### Computed formation energy, effective electron mass, minimum direct gap and effective hole mass, crystals that contain indium

Here we list 10 crystals that contain indium together with their formation energy, effective electron mass, minimum direct gap and effective hole mass. The values are results of PBE calculations that we run in VASP.

| crystal | structure | formation energy (eV/atom) | electron mass (mₑ) | minimum direct gap (eV) | hole mass (mₑ) |
|---|---|---|---|---|---|
| AlGa2In3N6 | P31m | −0.2543 | 0.08 | 0.5 | 0.221 |
| Al2GaIn2As5 | Cm | −0.3489 | 0.03 | 0.4 | 0.077 |
| ScIn2N3 | P-3m1 | −0.4157 | 0.14 | 1.0 | 0.425 |
| Al3InAs3P | R3m | −0.4231 | 0.09 | 0.9 | 0.268 |
| AlInHgTe2Se2 | C2 | −0.4518 | 0.12 | 0.8 | 0.231 |
| Sc2In3N5 | R-3m | −0.5560 | 0.17 | 1.4 | 0.422 |
| Y2GaInN4 | Cm | −0.7228 | 0.14 | 0.9 | 0.588 |
| Li3InO2 | R-3m | −1.2178 | 0.64 | 1.3 | 1.463 |
| YSc4InN6 | C2 | −1.4714 | 0.34 | 1.5 | 0.453 |
| Y2Sc4InN7 | R3m | −1.4997 | 0.32 | 1.0 | 0.649 |

Most crystals that have a larger effective electron mass also show a larger minimum direct gap. One departure is seen for AlInHgTe2Se2, whose effective electron mass of 0.12 mₑ is larger than the 0.09 mₑ of Al3InAs3P, while its minimum direct gap of 0.8 eV is smaller than the 0.9 eV of Al3InAs3P.